I ran LDA calculations in CP2K for 8 crystals of space group C2 that contain sulfur, and the table gives their volume per atom and band gap. The mean atomic mass column is derived from the formulas, not from the calculations.

| crystal | mean atomic mass (u) | volume per atom (Å³) | band gap (eV) |
|---|---|---|---|
| Mg3ZnSe2S2 | 45.0 | 23.1 | 2.3 |
| Ga2Ag2SeS3 | 66.3 | 21.2 | 0.6 |
| Ga2Cu2Se3S | 66.9 | 20.2 | 0.3 |
| Al2Ag2Se3S | 67.3 | 22.4 | 1.3 |
| Ga2Ag2Se3S | 78.0 | 22.8 | 0.3 |
| Cd2SeS | 84.0 | 25.9 | 0.6 |
| SnPbSeS | 109.2 | 25.3 | 0.0 |
| Sn4Pb6Te6SeS3 | 132.9 | 28.7 | 0.0 |

Where the mean atomic mass is higher, the band gap is mostly smaller. Cd2SeS does not follow this: its mean atomic mass is higher than that of Ga2Cu2Se3S (84.0 u against 66.9 u), yet its band gap is larger (0.6 eV against 0.3 eV). Ga2Cu2Se3S and Al2Ag2Se3S have nearly the same mean atomic mass (66.9 u and 67.3 u) but clearly different values of the band gap (0.3 eV and 1.3 eV). With LDA, calculated band gaps usually come out smaller than the measured values.